The table lists the density, band gap and maximum atomic spin moment of 8 crystals that contain oxygen, as calculated with LDA in VASP 6.6.1.

```
crystal     structure  density (g/cm³)  band gap (eV)  max. spin moment of an atom (μB)
Sr2CuWO6        Fm-3m            7.217            0.0                               0.6
La2TiFeO6      P4/mmm            7.155            0.0                               0.9
Sr2CaRu3O9       Cmmm            6.388            0.0                               0.7
TiMnIn2O6       P-6m2            6.263            0.0                               3.1
ZnNi2O4        spinel            6.240            0.0                               0.7
Sr2TiMnO6      P4/mmm            5.661            0.0                               2.5
Mn2MoSnO7          Cm            4.935            0.3                               4.2
Li2MnO3          C2/m            4.154            1.5                               2.5
```

Sr2CuWO6 has the highest density of the table, 7.217 g/cm³, and Li2MnO3 the lowest, 4.154 g/cm³. Crystals with a higher density tend to have a smaller band gap.